Calculated effective electron mass and density of crystals that contain silicon

Calculations with PBE+D3(BJ) in CP2K gave the effective electron mass and density of 11 crystals that contain silicon. The table below shows the results.

| crystal | structure | electron mass (mₑ) | density (g/cm³) |
|---|---|---|---|
| SiO2 | P6_3/mmc | 1.0 | 1.93 |
| SiC | P6_3/mmc | 0.4 | 2.13 |
| SiGeO4 | C2 | 0.6 | 2.98 |
| SiC | zinc blende | 0.3 | 3.25 |
| SnSiO4 | C2 | 0.6 | 3.38 |
| SnSiO4 | F222 | 0.6 | 3.40 |
| SiGeSn2O8 | C2 | 0.5 | 4.17 |
| Si4SnC5 | P3m1 | 0.4 | 4.25 |
| Si2SnC | Pmn2_1 | 0.3 | 4.35 |
| MgZn3Si4N8 | P1 | 0.3 | 4.42 |
| SiGeSn2O8 | Cmm2 | 0.2 | 6.10 |

Most crystals with a larger effective electron mass show a lower density. SnSiO4 (F222) goes against this tendency when set beside SiC (P6_3/mmc). Its effective electron mass is larger (0.6 mₑ against 0.4 mₑ). Its density is higher (3.40 g/cm³ against 2.13 g/cm³). The effective electron mass of SiGeSn2O8 (C2), 0.5 mₑ, is larger than the 0.3 mₑ of SiC (zinc blende). Even so, the density of SiGeSn2O8 (C2) is higher, at 4.17 g/cm³ compared with 3.25 g/cm³ for SiC (zinc blende). This is also an exception. The density ranges from 1.93 g/cm³ for SiO2 to 6.10 g/cm³ for SiGeSn2O8 (Cmm2).